Computed band gap and formation energy for crystals that contain caesium

For this sheet I ran PBEsol calculations in Quantum ESPRESSO on 13 crystals that contain caesium. The table gives the resulting band gap and formation energy. I obtained the mean atomic mass from the formula of each crystal, not from the calculations.

| crystal | structure | mean atomic mass (u) | band gap (eV) | formation energy (eV/atom) |
|---|---|---|---|---|
| CsKMg2F6 | Fm-3m | 33.46 | 6.707 | -3.25 |
| Cs3NaCl4 | Pm-3m | 70.44 | 4.068 | -1.90 |
| Cs2Ge2Br3Cl3 | P-4m2 | 75.71 | 0.454 | -1.34 |
| CsLaHf2Se6 | P-6m2 | 110.26 | 0.000 | -1.33 |
| CsRbO2 | Imm2 | 62.59 | 1.765 | -1.09 |
| Cs2VPbI6 | Fm-3m | 128.54 | 0.468 | -1.09 |
| Cs4As3Cl3 | Cm | 86.28 | 0.458 | -1.08 |
| CsCNO | Pnma | 43.73 | 4.503 | -1.00 |
| Cs2Mg5Sn3 | I4/mmm | 74.35 | 0.000 | -0.26 |
| CsRb3H4 | Pm-3m | 49.17 | 2.251 | -0.19 |
| CsK3H4 | Pm-3m | 31.78 | 2.343 | -0.19 |
| Cs4CuIrC4 | P-3m1 | 83.54 | 0.879 | 0.20 |
| Cs3RbCuIrC4 | P3m1 | 78.80 | 0.869 | 0.22 |

Crystals with a larger band gap mostly have a lower mean atomic mass. Not every pair follows this. For Cs2VPbI6 the band gap is 0.468 eV and for Cs2Mg5Sn3 it is 0.000 eV, so Cs2VPbI6 has the larger band gap, yet the mean atomic mass of Cs2VPbI6, 128.54 u, is higher than that of Cs2Mg5Sn3, 74.35 u.